A table of crystals of space group I4/m that contain copper with their density and lattice parameter a

The table covers 8 crystals of space group I4/m that contain copper. Its columns give the density and lattice parameter a, computed with r2SCAN in VASP 6.6.1. Mean atomic mass comes from the chemical formula alone. No calculation was needed for it.

```json
[
  {"crystal": "Ba2CuTeSe6", "mean atomic mass (u)": 94, "density (g/cm³)": 5.429, "a (Å)": 6.7507},
  {"crystal": "Cu4TeSe5", "mean atomic mass (u)": 78, "density (g/cm³)": 6.924, "a (Å)": 8.2917},
  {"crystal": "CuPb2TeO6", "mean atomic mass (u)": 70, "density (g/cm³)": 9.001, "a (Å)": 5.4143},
  {"crystal": "Cu4Mo", "mean atomic mass (u)": 70, "density (g/cm³)": 9.351, "a (Å)": 5.6587},
  {"crystal": "AlCu4", "mean atomic mass (u)": 56, "density (g/cm³)": 7.812, "a (Å)": 5.7644},
  {"crystal": "Sr2CuTeO6", "mean atomic mass (u)": 46, "density (g/cm³)": 6.108, "a (Å)": 5.4237},
  {"crystal": "Sr2CuSeO6", "mean atomic mass (u)": 41, "density (g/cm³)": 5.861, "a (Å)": 5.3134},
  {"crystal": "Sr2CuSO6", "mean atomic mass (u)": 37, "density (g/cm³)": 5.540, "a (Å)": 5.1904}
]
```

On the whole, a crystal with a higher mean atomic mass also has a larger lattice parameter a. This is a tendency, not a law. Compare CuPb2TeO6 and AlCu4. CuPb2TeO6 has the higher mean atomic mass, 70 u against 56 u. But its lattice parameter a, 5.4143 Å, is smaller than the 5.7644 Å of AlCu4. The lattice parameter a ranges from 5.1904 Å for Sr2CuSO6 to 8.2917 Å for Cu4TeSe5. For the 3 crystals that contain selenium, the lattice parameter a averages 6.7853 Å. For all the others it averages 5.4903 Å.